Computed densities of states near the Fermi level for crystals of space group P-3m1 that contain carbon

Using LDA as implemented in FLEUR MaX-R8.1, we computed the densities of states near the Fermi level of 8 crystals of space group P-3m1 that contain carbon. The table below summarizes these values. Before these calculations, the structures had been relaxed with PBEsol. The column for mean atomic mass is derived from each formula and does not depend on the calculations.

\begin{tabular}{lrr}
\hline
crystal & mean atomic mass (u) & DOS within 0.2 eV of the Fermi level (states/eV per atom) \\
\hline
Ti2TaC3 & 52 & 0.26 \\
ZrNb2C3 & 52 & 0.31 \\
TiTaAlC & 67 & 0.27 \\
TaNb2C3 & 67 & 0.32 \\
TaNbC2 & 74 & 0.46 \\
TaMoC2 & 75 & 0.57 \\
ZrHf2C3 & 81 & 0.14 \\
Hf2TaC3 & 96 & 0.24 \\
\hline
\end{tabular}

Across these crystals, knowing the density of states near the Fermi level says little about the mean atomic mass. The density of states near the Fermi level ranges from 0.14 states/eV per atom for ZrHf2C3 up to 0.57 states/eV per atom for TaMoC2.